The table lists the electron affinity and band gap of 8 sheets that contain bismuth, calculated with PBE+D3 in VASP. A relaxation with PBE+D3(BJ) preceded these calculations and supplied the crystal structures.

```
crystal                         form  electron affinity (eV)  band gap (eV)
Bi4BrCl3O4                  2 layers                     4.8          2.531
Bi3SbTe6                single layer                     4.3          0.936
Bi2Te2Se     turned 180°, Te over Te                     4.5          0.704
BiSb3Te4Se2             single layer                     4.3          0.700
Bi2Te3                      2 layers                     4.4          0.560
Bi4Te3S3                single layer                     5.0          0.490
BiSbTe3                     3 layers                     4.4          0.338
BiSbTe2Se                   3 layers                     4.5          0.309
```

No consistent trend connects the electron affinity with the band gap in this table.